## Density, formation energy and volume per atom of crystals that contain molybdenum

6 crystals that contain molybdenum were calculated with r2SCAN in VASP 6.6.1. The table gives their density, formation energy and volume per atom. The mean atomic mass is not a calculated result. It follows from the formula.

| crystal | mean atomic mass (u) | density (g/cm³) | formation energy (eV/atom) | volume per atom (Å³) |
|---|---|---|---|---|
| MoN (NiAs type) | 55.0 | 9.049 | −0.518 | 10.088 |
| Ni4WMo3O16 (C2) | 40.1 | 6.318 | −1.908 | 10.540 |
| VMoSi4 (C2/m) | 43.2 | 5.523 | −0.422 | 12.991 |
| Ag4WMoO8 (F-43m) | 59.9 | 6.875 | −1.369 | 14.479 |
| TaNbMo6 (P4/mmm) | 106.2 | 10.896 | −0.108 | 16.183 |
| Nb2Mo2SeS5 (Pm) | 61.7 | 5.788 | −1.011 | 17.701 |

- Crystals with a higher mean atomic mass mostly have a larger volume per atom as well.
- Compare MoN with Ni4WMo3O16: mean atomic mass 55.0 u and 40.1 u, volume per atom 10.088 Å³ and 10.540 Å³. Here the higher mean atomic mass comes with the smaller volume per atom.
- Nb2Mo2SeS5 has the largest volume per atom in the table, 17.701 Å³, and MoN the smallest, 10.088 Å³.